Listed below are Poisson's ratio, bulk modulus, lattice parameter a and elastic constant C11 of 6 crystals with the rock-salt structure that contain arsenic. All values were calculated with r2SCAN using VASP 6.6.1.

| crystal | Poisson's ratio | bulk modulus (GPa) | a (Å) | C11 (GPa) |
|---|---|---|---|---|
| TaAs | 0.35 | 167.37 | 5.24 | 383.2 |
| HfAs | 0.28 | 137.28 | 5.39 | 333.8 |
| TiAs | 0.26 | 125.59 | 5.18 | 288.5 |
| ScAs | 0.23 | 91.51 | 5.48 | 204.0 |
| YAs | 0.21 | 81.36 | 5.83 | 189.5 |
| LaAs | 0.24 | 69.79 | 6.20 | 158.4 |

Of all entries, TaAs has the highest bulk modulus (167.37 GPa) and LaAs the lowest (69.79 GPa). Sorted by elastic constant C11, the crystals stand in exactly the same order as sorted by bulk modulus. The bulk modulus falls at every step of ScAs 91.51 GPa, YAs 81.36 GPa, LaAs 69.79 GPa, where a single element is replaced by the next one down its group.